Calculated density, minimum direct gap and volume per atom for crystals that contain silicon

Below, the density, minimum direct gap and volume per atom of 12 crystals that contain silicon are shown. These values were obtained from LDA calculations in Quantum ESPRESSO. The column of mean atomic mass comes from the formula, not from the calculations.

| crystal | density (g/cm³) | minimum direct gap (eV) | mean atomic mass (u) | volume per atom (Å³) |
|---|---|---|---|---|
| NiSi3P4 (I-42m) | 3.3 | 0.5 | 33 | 16.924 |
| HfNiSi (half-Heusler) | 9.6 | 1.0 | 88 | 15.250 |
| SiSe2 (CdI2 type) | 5.0 | 1.1 | 62 | 20.558 |
| Ti2SiGeO8 (Imm2) | 4.9 | 1.4 | 27 | 9.255 |
| SiC (R-3m) | 3.1 | 1.8 | 20 | 10.698 |
| GeSiC2 (P-4m2) | 4.8 | 1.8 | 31 | 10.854 |
| Si3Ge3N8 (C2) | 4.8 | 3.3 | 30 | 10.223 |
| Ba2TiSi2O8 (P4bm) | 4.6 | 4.1 | 39 | 14.080 |
| SiC (zinc blende) | 3.3 | 4.6 | 20 | 10.112 |
| Si2N2O (Cmc2_1) | 2.8 | 5.0 | 20 | 11.750 |
| ZrSi2O6 (C222) | 2.7 | 5.1 | 27 | 16.653 |
| SiO2 (C2/m) | 4.1 | 6.2 | 20 | 8.021 |

The volume per atom ranges from 8.021 Å³ for SiO2 to 20.558 Å³ for SiSe2. Crystals with a higher mean atomic mass mostly have a larger volume per atom as well. This is a tendency, not a strict rule. Against this tendency, the volume per atom of Ti2SiGeO8 (9.255 Å³) is smaller than that of SiC (R-3m) (10.698 Å³), although Ti2SiGeO8 has a higher mean atomic mass (27 u against 20 u). Averaged over the 3 crystals that contain germanium, the volume per atom is 10.111 Å³. Averaged over the others, it is 13.783 Å³.